## A comparison of Fermi velocity and density of states near the Fermi level for crystals of three elements

In the following table I have gathered the Fermi velocity and density of states near the Fermi level of 10 crystals of three elements, which were obtained from optB88-vdW calculations carried out in VASP. Before these calculations, the structures of the crystals had been relaxed with a different method, PBEsol. The column for mean atomic mass follows from the formula alone and is therefore not a calculated result.

| crystal | mean atomic mass (u) | mean Fermi velocity (×10⁵ m/s) | DOS within 0.2 eV of the Fermi level (states/eV per atom) |
|---|---|---|---|
| SrZrBi2 (R-3m) | 149 | 5.558 | 0.261 |
| AlInBi2 (Amm2) | 140 | 9.626 | 0.363 |
| CuPd2Bi (P-6m2) | 121 | 6.730 | 0.421 |
| Zn2NiPt (Pmmm) | 96 | 8.236 | 0.250 |
| AlWAs (I4mm) | 95 | 4.189 | 0.150 |
| Li2GaAu (F-43m) | 70 | 10.199 | 0.298 |
| NbVN2 (P3m1) | 43 | 2.695 | 0.545 |
| TiMoN2 (P-6m2) | 43 | 2.067 | 0.342 |
| AlRuN2 (P-4m2) | 39 | 2.427 | 0.689 |
| VAlN2 (P-4m2) | 26 | 1.664 | 0.616 |

The Fermi velocity ranges from 1.664 ×10⁵ m/s for VAlN2, which has the lowest Fermi velocity, up to 10.199 ×10⁵ m/s for Li2GaAu, which has the highest Fermi velocity. There is a tendency in the table for a higher Fermi velocity to go together with a higher mean atomic mass, even if not every crystal fits it. Li2GaAu does not follow this trend, however: its Fermi velocity is higher than that of SrZrBi2 (10.199 ×10⁵ m/s against 5.558 ×10⁵ m/s), yet its mean atomic mass, 70 u, is lower than the 149 u of SrZrBi2.